# How crystals that contain vanadium compare in densities of states near the Fermi level

None of the numbers below were measured. The densities of states near the Fermi level of these 10 crystals that contain vanadium were calculated with LDA in SIESTA. These calculations start from structures that had already been relaxed with another method, PBE. Mean atomic masses need no calculations of this kind, since the formula fixes them.

| crystal | DOS within 0.2 eV of the Fermi level (states/eV per atom) | mean atomic mass (u) |
|---|---|---|
| VWN2 (P6_3/mmc) | 0.27 | 66 |
| TaVN2 (P-3m1) | 0.43 | 65 |
| NbVZn6 (P4/mmm) | 0.44 | 67 |
| VCrO3 (R3c) | 0.51 | 30 |
| TaVWC3 (Imm2) | 0.52 | 75 |
| VSi2 (P6_422) | 0.58 | 36 |
| VCrH (Cm) | 0.62 | 35 |
| VPt4Mo (C2/m) | 0.65 | 155 |
| V2GaAg4Si (R-3m) | 0.99 | 79 |
| VCuS2 (P-3m1) | 1.02 | 45 |

Sorting the crystals by mean atomic mass does not bring any clear order to their densities of states near the Fermi level. Of all the crystals here, VCuS2 has the highest density of states near the Fermi level (1.02 states/eV per atom) and VWN2 the lowest (0.27 states/eV per atom).